Using UPET and PET-OMAD-S, we determined the Poisson's ratio, Young's modulus, longitudinal speed of sound and mean nearest-neighbour distance of 10 crystals of four elements. The table summarizes these results.

```
crystal,structure,Poisson's ratio,Young's modulus (GPa),longitudinal speed of sound (km/s),mean nearest-neighbour distance (Å)
Sc2AlInN4,C2/m,0.2546,300.43,8.1,2.1555
Zr3Nb3CN5,Cm,0.2657,358.05,7.5,2.1894
HfVWC3,P3m1,0.2455,442.08,6.6,2.1496
HfTi3Si2Ge2,Pm,0.2516,204.49,6.0,2.5327
Si5GeSnPb,Cm,0.2932,80.72,4.8,2.4500
GaIn4SbAs4,R3m,0.2873,67.10,4.0,2.6023
GaIn4Sb3P2,Cm,0.3027,59.28,3.9,2.5603
Cd5Te2SeS2,I-4m2,0.3621,40.87,3.6,2.6319
Ge4Sn2Pb3C,Imm2,0.3143,56.03,3.3,2.5772
Tl2Bi2Te3Se,Cm,0.2884,41.05,2.5,3.0880
```

The mean nearest-neighbour distance ranged from 2.1496 Å for HfVWC3 to 3.0880 Å for Tl2Bi2Te3Se. The Young's modulus tended to fall as the mean nearest-neighbour distance rose. One deviation concerned Zr3Nb3CN5 and Sc2AlInN4. Although Zr3Nb3CN5 had the larger mean nearest-neighbour distance, with 2.1894 Å against 2.1555 Å, its Young's modulus (358.05 GPa) was higher than that of Sc2AlInN4 (300.43 GPa).